Mean nearest-neighbour distance and surface energy of films with (110) faces

The table below gives the mean nearest-neighbour distance and surface energy of 10 films with (110) faces. I calculated all values with rigid-ion Morse in LAMMPS.

```json
[
  {"crystal": "ZrTiO4(110)", "crystal structure": "Pmc2_1", "film": "3.6 Å", "mean nearest-neighbour distance (Å)": 1.8589, "surface energy (J/m²)": 0.76},
  {"crystal": "MgZnO2(110)", "crystal structure": "P4/mmm", "film": "12.7 Å", "mean nearest-neighbour distance (Å)": 2.0950, "surface energy (J/m²)": 1.05},
  {"crystal": "Mg3ZnO4(110)", "crystal structure": "P4/mmm", "film": "10.6 Å", "mean nearest-neighbour distance (Å)": 2.0975, "surface energy (J/m²)": 1.08},
  {"crystal": "Ca4ZnO5(110)", "crystal structure": "I4/m", "film": "21.1 Å", "mean nearest-neighbour distance (Å)": 2.2406, "surface energy (J/m²)": 1.25},
  {"crystal": "Sr2SnO4(110)", "crystal structure": "Cmce", "film": "10.4 Å", "mean nearest-neighbour distance (Å)": 2.1447, "surface energy (J/m²)": 1.43},
  {"crystal": "TiSiO4(110)", "crystal structure": "I4_1md", "film": "6.6 Å", "mean nearest-neighbour distance (Å)": 1.6777, "surface energy (J/m²)": 1.52},
  {"crystal": "Mg4ZnO5(110)", "crystal structure": "I4/m", "film": "18.9 Å", "mean nearest-neighbour distance (Å)": 2.0720, "surface energy (J/m²)": 1.64},
  {"crystal": "MnO(110)", "crystal structure": "rock salt", "film": "6.3 Å", "mean nearest-neighbour distance (Å)": 2.1386, "surface energy (J/m²)": 1.72},
  {"crystal": "SnO2(110)", "crystal structure": "Pbcn", "film": "11.0 Å", "mean nearest-neighbour distance (Å)": 2.0013, "surface energy (J/m²)": 2.00},
  {"crystal": "ZrO2(110)", "crystal structure": "I4_1/amd", "film": "4.3 Å", "mean nearest-neighbour distance (Å)": 2.0236, "surface energy (J/m²)": 2.71}
]
```

The mean nearest-neighbour distance is largest for Ca4ZnO5(110) and smallest for TiSiO4(110), with values of 2.2406 Å and 1.6777 Å. I find no clear connection between the surface energy and the mean nearest-neighbour distance of these crystals.